The data cover 9 films that contain nitrogen. Their work function and density of states near the Fermi level were computed in SIESTA 5.4.2 at the WC level. Atomic positions and cells were relaxed beforehand with PBE.

| crystal | crystal structure | film | work function (eV) | DOS within 0.2 eV of the Fermi level (states/eV per atom) |
|---|---|---|---|---|
| NbVN2(11-20) | P3m1 | 7.8 Å | 3.756 | 0.55 |
| ZrN(10-10) | NiAs type | 8.3 Å | 2.621 | 0.36 |
| TiNbCN(110) | P4/mmm | 8.8 Å | 3.342 | 0.40 |
| Zr2HfN3(10-10) | P-3m1 | 5.6 Å | 3.315 | 0.48 |
| TaNbN2(100) | Imm2 | 7.4 Å | 3.902 | 0.52 |
| Ti3CN2(001) | Immm | 4.5 Å | 2.926 | 0.32 |
| TiN(110) | rock salt | 6.0 Å | 3.102 | 0.54 |
| ZrHf2CN2(010) | Imm2 | 9.2 Å | 2.407 | 0.23 |
| Zr2HfCN2(010) | Immm | 4.6 Å | 2.172 | 0.37 |

Among these crystals, the work function is largest for TaNbN2(100) (3.902 eV). It is smallest for Zr2HfCN2(010) (2.172 eV). A higher density of states near the Fermi level tends to go with a larger work function. The rule does not hold for every pair. TiN(110) and TiNbCN(110) go against this tendency. TiN(110) has the higher density of states near the Fermi level of the two (0.54 states/eV per atom against 0.40 states/eV per atom). Yet its work function is smaller (3.102 eV against 3.342 eV). Among the crystals, 3 contain niobium. Their mean work function is 3.667 eV, against 2.757 eV for the rest.